Calculations with AM05, run in SIESTA, provide the work function and density of states near the Fermi level of the 13 films that contain platinum in the table below. We use crystal structures that PBE relaxed beforehand.

```
crystal            crystal structure                     film  work function (eV)  DOS within 0.2 eV of the Fermi level (states/eV per atom)
ScPt3(111)                Cu3Au type                    9.2 Å               4.615                                                       0.96
Fe2Ni2Pt(001)                      –  13 Å, Pt at the surface               4.805                                                       0.96
Ti4PtSi3(001)                      –  10 Å, Pt at the surface               3.953                                                       0.94
Fe5Ni4Pt(110)                   Pmmm                    8.4 Å               4.792                                                       0.92
Al6Co2Cu4Pt3(001)                  –  13 Å, Co at the surface               3.927                                                       0.66
Cu3AgPt(11-20)                   R3m                    4.1 Å               4.349                                                       0.63
GaIn5Pt3(100)                  I-4m2                    6.8 Å               4.132                                                       0.46
Li2Ga4PtRh(10-10)               R-3m                    5.0 Å               3.667                                                       0.43
SrPtSi(001)                    P2_13                    6.5 Å               2.888                                                       0.42
NiPtSiGe(100)                   P2_1                    4.9 Å               4.650                                                       0.36
Al6Cu4Ag2Pt3(001)                  –  13 Å, Ag at the surface               3.311                                                       0.31
Al6Ni2Cu4Pt3(001)                  –  13 Å, Ni at the surface               3.915                                                       0.31
Al2Cu2Pt(001)                      –  13 Å, Cu at the surface               3.529                                                       0.29
```

The 4 crystals that contain aluminium have a mean density of states near the Fermi level of 0.39 states/eV per atom, the others a mean of 0.68 states/eV per atom. Crystals with a higher density of states near the Fermi level mostly have a larger work function as well. Al6Co2Cu4Pt3(001) runs against this tendency: its density of states near the Fermi level is higher than that of NiPtSiGe(100) (0.66 states/eV per atom against 0.36 states/eV per atom), yet its work function is smaller (3.927 eV against 4.650 eV).